### Project table of nitrogen-doped crystals with substitution energy and change in volume per atom

We ran r2SCAN calculations in the unnamed code on 10 nitrogen-doped crystals and collected their substitution energy and change in volume per atom in the table below.

| crystal | crystal structure | defect | substitution energy (eV) | change in volume (%) |
|---|---|---|---|---|
| TaMoC2 | P-6m2 | N-doped, cell of 48 atoms | -1.97 | -0.2 |
| HfTa2C3 | Immm | N-doped, cell of 30 atoms | -1.09 | -0.2 |
| Si4Ge3Sn4C5 | Pm | N-doped, cell of 32 atoms | -0.59 | 0.2 |
| AlIn5As2P4 | Cm | N-doped, cell of 36 atoms | 1.10 | -2.9 |
| CsOs2O6 | Fd-3m | N-doped, cell of 36 atoms | 2.23 | 0.0 |
| Ba2Nb5O9 | P4/mmm | N-doped, cell of 32 atoms | 2.60 | 0.1 |
| La2BiO2 | I4/mmm | N-doped, cell of 25 atoms | 4.28 | 1.9 |
| MgZnGe2O6 | R3 | N-doped, cell of 40 atoms | 4.93 | 0.6 |
| SiGeO4 | C222_1 | N-doped, cell of 24 atoms | 4.96 | 0.8 |
| SiO2 | P6_322 | N-doped, cell of 36 atoms | 5.68 | 0.6 |

If you sort by change in volume per atom, you will see the substitution energy climb along with it for most of the crystals, though not for every one. For N-doped La2BiO2 and N-doped SiO2 the rule breaks down. The change in volume per atom is 1.9 % for N-doped La2BiO2 and 0.6 % for N-doped SiO2, while the substitution energy is 4.28 eV for N-doped La2BiO2 and 5.68 eV for N-doped SiO2, so the substitution energy of N-doped La2BiO2 is lower. N-doped Si4Ge3Sn4C5 and N-doped CsOs2O6 likewise do not follow the tendency. Although N-doped Si4Ge3Sn4C5 has the larger change in volume per atom of the two (0.2 % versus 0.0 %), N-doped Si4Ge3Sn4C5 has a lower substitution energy, with -0.59 eV versus 2.23 eV for N-doped CsOs2O6. No crystal in the table has a substitution energy above that of N-doped SiO2 (5.68 eV) or below that of N-doped TaMoC2 (-1.97 eV). Split the table in two: the 3 crystals that contain carbon average -1.22 eV in substitution energy, and the rest average 3.68 eV.